### Table of formation energy and volume per atom for crystals of four elements

For this exercise we computed the formation energy and volume per atom of 10 crystals of four elements with PBEsol, using VASP, and collected the results in the following table. The mean atomic mass in the table is not a result of the calculations, since it follows directly from the chemical formula.

\begin{tabular}{lrrrr}
\hline
crystal & structure & formation energy (eV/atom) & volume per atom (Å³) & mean atomic mass (u) \\
\hline
La2AlRuO6 & Fm-3m & -2.777 & 11.35 & 50 \\
NaZr2GaO6 & P4/mmm & -2.245 & 13.58 & 37 \\
Mg2GeH2O5 & Imm2 & -1.980 & 12.31 & 20 \\
Ta3NbAs2P2 & Cm & -0.829 & 16.28 & 106 \\
BaSrZnAs2 & P3m1 & -0.797 & 28.46 & 88 \\
SrMgCuP2 & P3m1 & -0.651 & 20.42 & 47 \\
Li2GePbS4 & P-42\_1m & -0.586 & 21.66 & 53 \\
Al2GaAu3S6 & Cm & -0.395 & 21.57 & 76 \\
MgPbAsP & R3m & -0.018 & 27.60 & 84 \\
Si7GeSn2C2 & Cm & 0.322 & 18.19 & 44 \\
\hline
\end{tabular}

As a rule, though not without exceptions, the crystals whose volume per atom is larger are also those whose formation energy is higher. You can see an exception in BaSrZnAs2 and Si7GeSn2C2: BaSrZnAs2 has the larger volume per atom of the two, 28.46 Å³ compared with 18.19 Å³, and still its formation energy (-0.797 eV/atom) is lower than that of Si7GeSn2C2 (0.322 eV/atom). As for the volume per atom, the two ends of the range are marked by BaSrZnAs2 with 28.46 Å³ and by La2AlRuO6 with 11.35 Å³. Averaged over the 3 crystals that contain oxygen, the volume per atom comes to 12.41 Å³, compared with 22.03 Å³ for the rest of the table.